The table lists the surface energy and mean nearest-neighbour distance of 11 films that contain silicon, as calculated with SevenNet-l3i5 in SevenNet.

```
crystal           crystal structure    film  surface energy (J/m²)  mean nearest-neighbour distance (Å)
Ni3W2Si(10-10)             P6_3/mmc   8.2 Å                    3.2                                2.420
HfTiSi2(010)                 Pmc2_1  15.4 Å                    2.1                                2.524
SiO2(001)                  P4_12_12  10.7 Å                    1.9                                1.601
FeCoSi4(11-20)                 R-3m   7.6 Å                    1.7                                2.269
SiGeN2O(100)                   P2_1  14.4 Å                    1.7                                1.695
W2Si3Ge(010)                   Amm2   9.1 Å                    1.6                                2.540
W2MoSi6(001)                   C222   6.6 Å                    1.4                                2.522
ZrCuSiAs(100)                P4/nmm   7.3 Å                    1.4                                2.503
ZrSiO4(110)                   F-43m   5.8 Å                    1.3                                1.691
SrZnAlSi2(11-20)               P3m1   6.2 Å                    0.8                                2.562
Ag2SiSe3(100)                Cmc2_1  12.0 Å                    0.1                                2.394
```

Sorting by the mean nearest-neighbour distance does not bring the surface energy into any recognisable order. HfTiSi2(010) and SrZnAlSi2(11-20) have nearly the same mean nearest-neighbour distance (2.524 Å and 2.562 Å), but their surface energy differs clearly (2.1 J/m² and 0.8 J/m²).